### Crystals that contain selenium: bulk modulus, minimum optical phonon frequency and shear modulus

Listed below are 9 crystals that contain selenium together with their bulk modulus, minimum optical phonon frequency and shear modulus. The values come from LDA calculations performed in VASP.

```json
[
  {"crystal": "CdHgSeS", "structure": "R3m", "bulk modulus (GPa)": 62.0, "min. optical phonon at Γ (cm⁻¹)": 28, "shear modulus (GPa)": 15.74},
  {"crystal": "ZnCdSeS", "structure": "R3m", "bulk modulus (GPa)": 69.5, "min. optical phonon at Γ (cm⁻¹)": 48, "shear modulus (GPa)": 23.44},
  {"crystal": "Zn3CdSe3S", "structure": "R3m", "bulk modulus (GPa)": 70.5, "min. optical phonon at Γ (cm⁻¹)": 57, "shear modulus (GPa)": 26.51},
  {"crystal": "YInAg2Se4", "structure": "I-4", "bulk modulus (GPa)": 58.1, "min. optical phonon at Γ (cm⁻¹)": 20, "shear modulus (GPa)": 7.17},
  {"crystal": "CdHgTeSe", "structure": "P3m1", "bulk modulus (GPa)": 50.6, "min. optical phonon at Γ (cm⁻¹)": 24, "shear modulus (GPa)": 14.11},
  {"crystal": "Zn5TeSe4", "structure": "R3m", "bulk modulus (GPa)": 67.3, "min. optical phonon at Γ (cm⁻¹)": 32, "shear modulus (GPa)": 29.38},
  {"crystal": "MgZn2Se3", "structure": "P3m1", "bulk modulus (GPa)": 63.4, "min. optical phonon at Γ (cm⁻¹)": 47, "shear modulus (GPa)": 23.68},
  {"crystal": "YAgSe2", "structure": "P3m1", "bulk modulus (GPa)": 70.0, "min. optical phonon at Γ (cm⁻¹)": 68, "shear modulus (GPa)": 16.68},
  {"crystal": "MgZnSe2", "structure": "P6_3mc", "bulk modulus (GPa)": 59.7, "min. optical phonon at Γ (cm⁻¹)": 35, "shear modulus (GPa)": 20.45}
]
```

Among the crystals listed, YAgSe2 has the highest minimum optical phonon frequency, at 68 cm⁻¹, while YInAg2Se4 has the lowest, at 20 cm⁻¹. A higher bulk modulus usually goes with a higher minimum optical phonon frequency in this table.

One departure concerns CdHgSeS and MgZnSe2. The bulk modulus is 62.0 GPa for CdHgSeS and 59.7 GPa for MgZnSe2, while the minimum optical phonon frequency is 28 cm⁻¹ and 35 cm⁻¹ respectively, so the minimum optical phonon frequency of CdHgSeS is lower despite the higher bulk modulus. ZnCdSeS and YAgSe2 have nearly the same bulk modulus (69.5 GPa and 70.0 GPa) but clearly different minimum optical phonon frequencies (48 cm⁻¹ and 68 cm⁻¹).